## Crystals that contain germanium compared by minimum direct gaps

Listed below are 12 crystals that contain germanium together with their minimum direct gaps, as calculated in VASP at the G0W0@PBEsol level. The crystal structures had been relaxed beforehand with a different method, r2SCAN+rVV10. Unlike the other columns, the mean atomic mass is fixed by the formula and was not computed.

| crystal | mean atomic mass (u) | minimum direct gap (eV) |
|---|---|---|
| GeSnSe2 (Pmn2_1) | 87 | 1.22 |
| GeSnTeSe (Pm) | 99 | 0.87 |
| GeSnSeS (P2_1/m) | 76 | 1.32 |
| Ge2OF2 (C2/m) | 40 | 4.88 |
| ScGe2BiTe5 (P3m1) | 115 | 0.92 |
| AlGeTe3 (P-31m) | 96 | 1.65 |
| Ge4TeSe3 (P2_1/m) | 82 | 0.95 |
| Ge2Bi2Te5 (P-3m1) | 133 | 0.88 |
| Ge3PbS4 (Pm) | 69 | 1.62 |
| Ca2GeSnF8 (P4mm) | 35 | 5.84 |
| Ge3PbSe4 (Pm) | 93 | 1.20 |
| InGeTe3 (P-31m) | 114 | 1.05 |

- As a general trend, a crystal with a larger minimum direct gap tends to have a lower mean atomic mass.
- The trend does not hold for AlGeTe3 and Ge4TeSe3. Although the minimum direct gap of AlGeTe3 is larger (1.65 eV against 0.95 eV), its mean atomic mass of 96 u is higher than the 82 u of Ge4TeSe3.
- Another counter-example is given by ScGe2BiTe5 and GeSnTeSe. Although ScGe2BiTe5 has a larger minimum direct gap (0.92 eV, against 0.87 eV for GeSnTeSe), its mean atomic mass of 115 u is higher than the 99 u found for GeSnTeSe.